For 6 crystals of space group P3m1 that contain carbon, the table reports lattice parameter a and c-axis product of resistivity and mean free path as obtained from calculations with PBEsol. These calculations were carried out in GPAW 26.7.0.

```
crystal  a (Å)  c-axis product of resistivity and mean free path (×10⁻¹⁶ Ω m²)
NbVCN     2.89                                                           22.07
HfNbWC3   3.16                                                           12.66
HfMoCN    2.97                                                          109.93
NbMoSiC   2.97                                                           11.42
TaNbC     3.10                                                           24.27
NbVC      3.00                                                           18.17
```

HfNbWC3 shows the largest lattice parameter a in the table, with 3.16 Å. NbVCN lies at the other end, with 2.89 Å. Within this table, the lattice parameter a and the c-axis product of resistivity and mean free path show no evident correlation.